**Computed elastic constant C11, mean nearest-neighbour distance and formation energy for crystals of space group P4/mmm that contain selenium**

This table gives calculated elastic constant C11, mean nearest-neighbour distance and formation energy for 10 crystals of space group P4/mmm that contain selenium. The calculations used PET-OMat-S and were run in UPET.

```
crystal       C11 (GPa)  mean nearest-neighbour distance (Å)  formation energy (eV/atom)
Sn4Te2SeS           120                                3.099                       -0.31
Sn2Pb2TeSe2S         73                                3.008                       -0.43
K3BaSe2Cl            42                                3.233                       -1.55
Mg4P2Se             104                                2.631                       -0.51
K3BaSe2Br            44                                3.289                       -1.48
KLaSn2Se6            50                                2.886                       -0.77
Mg4As2Se             97                                2.689                       -0.50
AlGeAsSe            131                                2.709                       -0.19
PtGeTeSe            138                                2.775                       -0.14
RbSr3AsSe2           59                                3.102                       -1.29
```

Values of the formation energy extend from -0.14 eV/atom in the case of PtGeTeSe to -1.55 eV/atom in the case of K3BaSe2Cl. There is a general tendency for the formation energy to be higher when the elastic constant C11 is higher. The tendency does not hold for Mg4P2Se and Sn2Pb2TeSe2S: Mg4P2Se has the higher elastic constant C11 of the two, 104 GPa against 73 GPa, but its formation energy, -0.51 eV/atom, is lower than that of Sn2Pb2TeSe2S, -0.43 eV/atom.